### Calculated formation energy and band gap, crystals of space group R3

I computed formation energy and band gap for 11 crystals of space group R3 with PBEsol, using VASP 6.6.1. The results are in the table. Unlike the other columns, the mean atomic mass needs no calculation. The formula gives it.

```
crystal     formation energy (eV/atom)  mean atomic mass (u)  band gap (eV)
Pt4Bi7Sb                        −0.271                197.08            0.0
FeSnBi2O6                       −1.324                 68.85            0.0
Al4CoPt3                        −0.880                 94.01            0.0
Cr2AlCuSe6                      −0.448                 66.83            0.0
Cu2SiPbO6                       −1.204                 45.84            0.0
ZnCdGePbO6                      −1.306                 55.36            0.5
GaIn6P7                         −0.227                 69.68            0.7
GaInSn2O6                       −1.553                 51.80            0.8
MnCdAu2Cl6                      −0.628                 77.40            1.2
Li2NbAsO6                       −2.121                 27.77            2.9
MgSc2HfO6                       −3.454                 38.87            4.6
```

The formation energy ranges from −3.454 eV/atom for MgSc2HfO6 to −0.227 eV/atom for GaIn6P7. A higher mean atomic mass tends to go with a higher formation energy, though not in every case. FeSnBi2O6 and Cu2SiPbO6 go against this. FeSnBi2O6 has the higher mean atomic mass (68.85 u against 45.84 u), yet its formation energy is lower: −1.324 eV/atom against −1.204 eV/atom. I split the table: 6 crystals contain oxygen, with a mean formation energy of −1.827 eV/atom. The rest have a mean of −0.491 eV/atom. Not all of these crystals are known to be makeable. Some are only hypothetical, and calculations like these do not settle the question.